Crystals of space group Cm that contain oxygen: mean nearest-neighbour distance, band gap and density

Here we look at 15 crystals of space group Cm that contain oxygen. Their mean nearest-neighbour distance, band gap and density were calculated with r2SCAN, using VASP 6.6.1, and are given in the table. Whether all of these crystals can be made is not something these calculations answer, and a few exist only on paper.

```
crystal     mean nearest-neighbour distance (Å)  band gap (eV)  density (g/cm³)
MgSiO3                                   1.7344            2.1            3.287
SiGeN2O                                  1.7004            4.3            3.712
CaNbVO6                                  1.8538            2.9            3.973
AlGaIn2S5O                               2.2718            1.0            4.329
ZrSi2SnSO7                               1.7365            2.3            4.482
Zn2Al3GaO8                               1.8974            2.9            4.886
MgZn4O5                                  1.9680            1.6            5.127
Cd2CuGeO4                                1.9785            0.0            6.296
Ga2Cd3SnO8                               2.0342            0.6            6.714
Ta3NbO10                                 1.9316            2.4            6.814
Hf2GeSnO8                                1.9175            3.2            6.952
TiVW2O8                                  1.9240            0.0            7.276
CdSnO3                                   2.0894            0.7            7.380
TaNb2CO2                                 2.2315            0.0            9.952
Zr3Hf4TiO4                               2.2656            0.0           10.043
```

When we compare the mean nearest-neighbour distance with the band gap, we see that a larger mean nearest-neighbour distance usually comes with a smaller band gap. AlGaIn2S5O and Cd2CuGeO4 depart from this pattern. The mean nearest-neighbour distance is larger for AlGaIn2S5O (2.2718 Å) than for Cd2CuGeO4 (1.9785 Å), yet the band gap of AlGaIn2S5O, at 1.0 eV, is larger than the 0.0 eV found for Cd2CuGeO4. The mean nearest-neighbour distance is almost the same for Ta3NbO10 (1.9316 Å) and TiVW2O8 (1.9240 Å), while the band gap differs clearly: 2.4 eV against 0.0 eV. The 3 crystals that contain silicon have a mean band gap of 2.9 eV, compared with 1.3 eV for the others.